The table below lists the density of states near the Fermi level and lattice parameter a of 10 crystals of the NiAs type, as calculated with PBE in Quantum ESPRESSO. Do not count the mean atomic mass among the results. You can work it out from the formula.

| crystal | DOS within 0.2 eV of the Fermi level (states/eV per atom) | mean atomic mass (u) | a (Å) |
|---|---|---|---|
| AlP | 0.2 | 29 | 3.6021 |
| WC | 0.3 | 98 | 2.9174 |
| MgAu | 0.3 | 111 | 4.2427 |
| LiAg | 0.3 | 57 | 2.9351 |
| TiN | 0.4 | 31 | 2.9393 |
| WP | 0.4 | 107 | 3.2291 |
| NbC | 0.5 | 52 | 3.1455 |
| NiGe | 0.5 | 66 | 3.6486 |
| ScTe | 0.8 | 86 | 4.1316 |
| CuRh | 1.4 | 83 | 2.6687 |

For MgAu the lattice parameter a is 4.2427 Å. No crystal in the table goes above that. For CuRh it is 2.6687 Å, and none goes below. In this table, knowing the lattice parameter a of a crystal tells you little about its mean atomic mass. The two are not clearly linked.